# Effective electron mass and band gap in crystals that contain tin

For 7 crystals that contain tin, the table gives the effective electron mass and band gap as calculated with revTPSS in VASP 6.6.1. The structures come from an earlier relaxation with PBE.

```
crystal            electron mass (mₑ)  band gap (eV)
CdSn2O5 (Cmcm)                  0.168            0.4
ZnSn2O5 (Cmcm)                  0.200            0.9
CaSnSe2 (R-3m)                  0.210            1.0
SiGe2SnO8 (P2/m)                0.232            1.6
Mg2SiSnN4 (C2)                  0.233            2.0
Si4GeSn2CO16 (C2)               0.684            3.3
Ti2SnPb3O9 (Pmm2)               0.724            1.9
```

Crystals with a larger effective electron mass mostly have a larger band gap as well. Ti2SnPb3O9 and Mg2SiSnN4 break the tendency. The effective electron mass is larger for Ti2SnPb3O9 (0.724 mₑ, against 0.233 mₑ), while the band gap is smaller for Ti2SnPb3O9 (1.9 eV, against 2.0 eV). Splitting the table, we find a mean band gap of 2.3 eV among the 3 crystals that contain silicon and 1.1 eV among the remaining ones.